Lattice parameter c and density of crystals of space group P2/c that contain oxygen

The lattice parameter c and density of 14 crystals of space group P2/c that contain oxygen are listed in the table below. All values were calculated at the SevenNet-0+D3(BJ) level with SevenNet.

| crystal | c (Å) | density (g/cm³) |
|---|---|---|
| H8C13O | 7.05 | 1.49 |
| ZrTiO4 | 5.80 | 4.29 |
| HfTi3O8 | 5.64 | 5.12 |
| LaTaO4 | 5.49 | 7.70 |
| NbBiO4 | 5.42 | 7.53 |
| YNbO4 | 5.35 | 5.48 |
| YTaO4 | 5.33 | 7.44 |
| NbTlO4 | 5.27 | 7.73 |
| NbInO4 | 5.19 | 6.06 |
| TiSiO4 | 5.15 | 3.87 |
| ScTaO4 | 5.14 | 6.81 |
| ScNbO4 | 5.13 | 4.72 |
| MgNb2O6 | 5.11 | 4.82 |
| TaGaO4 | 5.00 | 8.09 |

For the crystals in the table, the density gives no clear indication of the lattice parameter c. The density rises consistently along the series ScTaO4 6.81 g/cm³, YTaO4 7.44 g/cm³, LaTaO4 7.70 g/cm³, in which one element is exchanged for the one below it in the same group. Of all entries, TaGaO4 shows the highest density (8.09 g/cm³) and H8C13O the lowest (1.49 g/cm³).